# Calculated longitudinal speed of sound, volume per atom, density and shear modulus for crystals of space group I-4m2 that contain sulfur

Using MACE with MACE-MPA-0, we calculated the longitudinal speed of sound, volume per atom, density and shear modulus for 12 crystals of space group I-4m2 that contain sulfur. The table shows what came out.

| crystal | longitudinal speed of sound (km/s) | volume per atom (Å³) | density (g/cm³) | shear modulus (GPa) |
|---|---|---|---|---|
| Mg2MnS3 | 5.49 | 22.77 | 2.428 | 15.25 |
| ZrHfSi2S8 | 5.41 | 21.42 | 3.761 | 28.46 |
| Mg3Se2S | 5.17 | 25.85 | 2.815 | 18.25 |
| Zn4CdS5 | 4.96 | 21.30 | 4.164 | 27.17 |
| Zn4HgS5 | 4.59 | 21.45 | 4.818 | 26.98 |
| Zn3Se2S | 4.55 | 22.53 | 4.744 | 28.00 |
| Zn3Te2S | 3.89 | 26.56 | 5.037 | 21.13 |
| Cd3Se2S | 3.44 | 28.86 | 5.056 | 13.10 |
| MgHg4S5 | 3.35 | 26.33 | 6.224 | 15.64 |
| Cd3Te2S | 3.27 | 32.89 | 5.255 | 13.20 |
| CdHg4S5 | 3.23 | 26.97 | 6.618 | 14.98 |
| Hg3Te2S | 2.81 | 33.60 | 7.323 | 14.64 |

Of the crystals in the table, Mg2MnS3 has the highest longitudinal speed of sound, at 5.49 km/s, and Hg3Te2S has the lowest longitudinal speed of sound, at 2.81 km/s. The longitudinal speed of sound and the density mostly move in opposite directions here. ZrHfSi2S8 and Mg3Se2S go against this. Although ZrHfSi2S8 has the higher longitudinal speed of sound of the two, 5.41 km/s against 5.17 km/s, its density is higher, 3.761 g/cm³ against 2.815 g/cm³.